# Screening results: mean nearest-neighbour distance, surface energy and work function for films that contain platinum

The table below lists the mean nearest-neighbour distance, surface energy and work function of 8 films that contain platinum, all calculated with PBEsol in the unnamed plane-wave code.

```
crystal        crystal structure    film  mean nearest-neighbour distance (Å)  surface energy (J/m²)  work function (eV)
Mg2Pt(101)                I4/mcm  14.7 Å                                2.657                    1.3                3.87
ScInPdPt(110)              F-43m   9.2 Å                                2.712                    1.3                4.13
ZrPtGe2(100)              Pmn2_1   8.1 Å                                2.591                    1.4                4.20
PtSi(010)                   Pnma   3.6 Å                                2.426                    1.4                5.04
AlCoAgPt(110)              F-43m   6.4 Å                                2.533                    1.6                4.89
PdPt(101)                 P4/mmm   6.7 Å                                2.714                    1.8                5.60
Al3Pt2(10-10)              P-3m1  14.6 Å                                2.487                    2.1                4.69
Pt5Rh(110)                P4/mmm   7.8 Å                                2.689                    2.3                5.67
```

The largest mean nearest-neighbour distance belongs to PdPt(101) and the smallest mean nearest-neighbour distance to PtSi(010), with 2.714 Å and 2.426 Å respectively. Across this set, knowing the work function of a crystal says little about its mean nearest-neighbour distance.